A table of crystals of space group Cm with their volume per atom and density

Below are 12 crystals of space group Cm. Their volume per atom and density come from PBEsol calculations carried out in VASP 6.6.1.

```
crystal,volume per atom (Å³),density (g/cm³)
Au3Sn2Sb2,23.2,10.97
MgZnCd2Te4,32.4,5.28
Hf2TaNi2Si3,14.4,10.66
Sc3ZrHf4Si4Ge4,17.6,7.94
SnSeO,20.3,5.81
ZrPt2GeN4,13.4,9.42
Zn4TeSe2S,22.9,5.25
Si5Ge7,21.5,4.17
Al5InP3N3,15.5,3.43
Al4B2As5P,19.1,3.88
FeRuSb2O6,12.9,6.38
GaInBiP,28.1,6.28
```

The volume per atom does not follow the density in any clear way here. Mean atomic mass in u, divided by volume per atom in Å³ and multiplied by 1.6605, gives the density in g/cm³.